**Calculated band gap and refractive index of crystals that contain oxygen**

The table lists the band gap and refractive index of 21 crystals that contain oxygen. All values were calculated with r2SCAN+D3(BJ)-ATM in the unnamed code.

| crystal | structure | band gap (eV) | long-wavelength refractive index |
|---|---|---|---|
| GaCuO2 | R-3m | 1.32 | 2.3 |
| TiSnO4 | I4_1md | 2.21 | 2.3 |
| SrTiO3 | P4mm | 2.29 | 2.4 |
| CaAlNO | Pmc2_1 | 2.33 | 2.0 |
| SrTiO3 | I4/mcm | 2.33 | 2.4 |
| Sr2TiO4 | I4/mmm | 2.44 | 2.1 |
| ZnAlNO | Pmc2_1 | 2.51 | 2.0 |
| ZnGeO3 | R3c | 2.52 | 2.1 |
| CaTiO3 | P4mm | 2.60 | 2.2 |
| NaNbO3 | R3m | 2.83 | 2.2 |
| YAuO2 | R-3m | 3.00 | 2.3 |
| TiZnO3 | R-3 | 3.48 | 2.3 |
| K2Al2Sb2O7 | P-3m1 | 3.82 | 1.7 |
| BaSrZr2O6 | I-42m | 4.08 | 2.1 |
| SrTiO3 | R-3 | 4.14 | 2.1 |
| ZnSiO3 | R3c | 4.64 | 1.9 |
| HfZnO3 | R-3 | 4.64 | 2.1 |
| ZrHfO4 | I-4m2 | 4.65 | 2.0 |
| NaYO2 | R-3m | 5.15 | 1.8 |
| YAlO3 | R-3c | 5.68 | 2.0 |
| Al2O3 | R-3c | 7.21 | 1.7 |

- Where the refractive index is higher, the band gap is mostly smaller.
- Check TiZnO3 and CaAlNO for yourself. TiZnO3 has the higher refractive index (2.3, against 2.0 for CaAlNO), yet its band gap (3.48 eV) is larger than that of CaAlNO (2.33 eV).
- Split the table in two. The 3 crystals that contain yttrium average 4.61 eV in band gap. The others average 3.34 eV.